# Electron affinity and ionisation energy for a set of films with (100) faces

This table gives the electron affinity and ionisation energy of 9 films with (100) faces. The figures were calculated, using WC within SIESTA.

| crystal | crystal structure | film | electron affinity (eV) | ionisation energy (eV) |
|---|---|---|---|---|
| ZnHgF4(100) | – | 10 Å, F at the surface | 5.926 | 7.716 |
| TiO2(100) | rutile | 9.3 Å | 5.215 | 7.574 |
| Zn3Hg3H2F10(100) | – | 10 Å, H at the surface | 4.973 | 5.606 |
| AlGaInN3(100) | – | 10 Å, Ga at the surface | 4.483 | 5.582 |
| In3As2N(100) | Imm2 | 6.0 Å | 4.301 | 5.011 |
| Mg3ZnCd2O6(100) | – | 13 Å, Cd at the surface | 4.267 | 4.809 |
| GaIn2P3(100) | I-4m2 | 4.0 Å | 3.704 | 5.234 |
| NaZnSb(100) | P4/nmm | 6.6 Å | 3.213 | 3.321 |
| KAuS(100) | Cmcm | 15.7 Å | 2.305 | 4.286 |

The ionisation energy ranges from 3.321 eV for NaZnSb(100) up to 7.716 eV for ZnHgF4(100). As a general trend, a crystal with a larger electron affinity tends to have a higher ionisation energy too. Compare In3As2N(100) with GaIn2P3(100). The electron affinity is 4.301 eV for In3As2N(100) and 3.704 eV for GaIn2P3(100), so In3As2N(100) has the larger electron affinity, but its ionisation energy is lower: 5.011 eV against 5.234 eV.